Here we turn to 8 antimony-doped crystals. Their distance to the site's neighbours, substitution energy and density of states near the Fermi level, as calculated with rev-vdW-DF2 in VASP 6.6.1, are listed in the table that follows.

```
crystal   crystal structure                      defect  mean distance to neighbours (Å)  substitution energy (eV)  DOS within 0.4 eV of the Fermi level (states/eV per atom)
NbSe2                 P-6m2  Sb-doped, cell of 36 atoms                            2.912                      1.82                                                        0.8
TaMoSeS3               P3m1  Sb-doped, cell of 24 atoms                            2.939                      2.49                                                        0.3
GeSe2             CdI2 type  Sb-doped, cell of 27 atoms                            2.717                     -0.11                                                        0.3
TaMoSe4               P-6m2  Sb-doped, cell of 24 atoms                            2.760                      3.71                                                        0.3
Pt4Se5S3               P3m1  Sb-doped, cell of 36 atoms                            2.731                      0.75                                                        0.2
Si2Ge5Sn               P3m1  Sb-doped, cell of 32 atoms                            2.669                      0.42                                                        0.2
CuSn3O4                P4mm  Sb-doped, cell of 32 atoms                            2.117                      0.09                                                        0.1
SnO                  P4/nmm  Sb-doped, cell of 32 atoms                            2.127                      1.12                                                        0.1
```

On the whole, crystals with a higher substitution energy also tend to have a larger distance to the site's neighbours, although the trend is not without exceptions. Sb-doped SnO is one case that doesn't fit. Its substitution energy of 1.12 eV is higher than the -0.11 eV of Sb-doped GeSe2. Its distance to the site's neighbours of 2.127 Å is smaller than the 2.717 Å of Sb-doped GeSe2. The substitution energy ranges from -0.11 eV for Sb-doped GeSe2 up to 3.71 eV for Sb-doped TaMoSe4.

Here the defects are neutral, and any atoms added or removed are exchanged with the pure elements when computing their energies.